## Outward shift of the neighbours and maximum shift of a host atom of point defects in crystals that contain arsenic

Using tblite, the outward shift of the neighbours and maximum shift of a host atom of the 14 point defects in crystals that contain arsenic collected in this table were computed with GFN1-xTB.

| crystal | crystal structure | defect | mean outward shift of neighbours (Å) | max. shift of a host atom (Å) |
|---|---|---|---|---|
| Ga6SbAs5 | Cm | As vacancy (site 5 of 5), cell of 23 atoms | -0.288 | 0.812 |
| Al7Sb2As2P3 | R3m | As vacancy (site 2 of 2), cell of 55 atoms | -0.588 | 0.679 |
| Al4SbAs2P | R3m | As vacancy (site 1 of 2), cell of 31 atoms | -0.542 | 0.668 |
| In7As6P | R3 | P-on-In antisite (site 2 of 3), cell of 28 atoms | -0.201 | 0.540 |
| GaAlAs2 | R3m | As-on-Al antisite, cell of 28 atoms | 0.161 | 0.353 |
| Al6SbAs4P | C222 | Al vacancy (next to 4 As), cell of 23 atoms | -0.169 | 0.238 |
| In4SbAs2P | Pmm2 | P-on-Sb antisite, cell of 32 atoms | -0.198 | 0.217 |
| Ga5InAsP5 | P3m1 | As-on-In antisite, cell of 48 atoms | -0.045 | 0.166 |
| AlGa7As8 | Cm | Ga vacancy (site 4 of 5), cell of 31 atoms | -0.125 | 0.166 |
| AlGa2As2P | I-4m2 | Al-on-Ga antisite, cell of 30 atoms | -0.067 | 0.076 |
| Al2Ga4As3P3 | Pm | Ga-on-Al antisite (site 2 of 2), cell of 24 atoms | 0.059 | 0.074 |
| Al2Ga2As3P | Cm | As-on-P antisite, cell of 32 atoms | 0.048 | 0.064 |
| Al4GaAs2P3 | Imm2 | As-on-P antisite (next to 4 Al), cell of 30 atoms | 0.053 | 0.055 |
| AlGa4As4P | R3m | P-on-As antisite (site 4 of 4), cell of 30 atoms | -0.041 | 0.043 |

Among these crystals, the As vacancy in Ga6SbAs5 has the largest maximum shift of a host atom, 0.812 Å, and the P-on-As antisite in AlGa4As4P the smallest maximum shift of a host atom, 0.043 Å. In most cases, a larger maximum shift of a host atom goes together with a smaller outward shift of the neighbours. One deviation concerns the As-on-Al antisite in GaAlAs2 and the Al-on-Ga antisite in AlGa2As2P, where the maximum shift of a host atom is larger for the As-on-Al antisite in GaAlAs2 (0.353 Å, compared with 0.076 Å for the Al-on-Ga antisite in AlGa2As2P) but the outward shift of the neighbours of the As-on-Al antisite in GaAlAs2 (0.161 Å) is larger than that of the Al-on-Ga antisite in AlGa2As2P (-0.067 Å). Splitting the table into the 5 crystals that contain antimony and the rest gives mean values of maximum shift of a host atom of 0.523 Å and 0.171 Å, respectively.